Data set of sheets that contain selenium with electron affinity and minimum direct gap

The data set covers 9 sheets that contain selenium. For each of them it gives the electron affinity and minimum direct gap, calculated with optB86b-vdW using VASP 6.6.1. All structures were first relaxed with PBE+D3(BJ), and these relaxed structures were used here.

```
crystal                              form  electron affinity (eV)  minimum direct gap (eV)
ZrSe3                        single layer                    5.08                    0.502
GaSe                             2 layers                    4.19                    1.481
Bi4Te2Se3S                   single layer                    4.91                    1.138
HfSe2       turned 180°, Se over a hollow                    5.70                    0.891
Zr2Se3S                          2 layers                    5.45                    0.379
GeSnSe4                      single layer                    5.66                    0.356
WMoSe4                           2 layers                    4.07                    1.312
BiSbSe3                      single layer                    5.11                    1.094
InSe                         single layer                    4.54                    1.696
```

As a tendency, electron affinity drops as minimum direct gap grows. Entries with a larger minimum direct gap generally show a smaller electron affinity. For HfSe2 and Zr2Se3S the tendency is reversed: minimum direct gap 0.891 eV against 0.379 eV, electron affinity 5.70 eV against 5.45 eV, so HfSe2 has the larger minimum direct gap but the larger electron affinity. At the top end of the electron affinity range stands HfSe2 with 5.70 eV. The bottom end is WMoSe4 with 4.07 eV.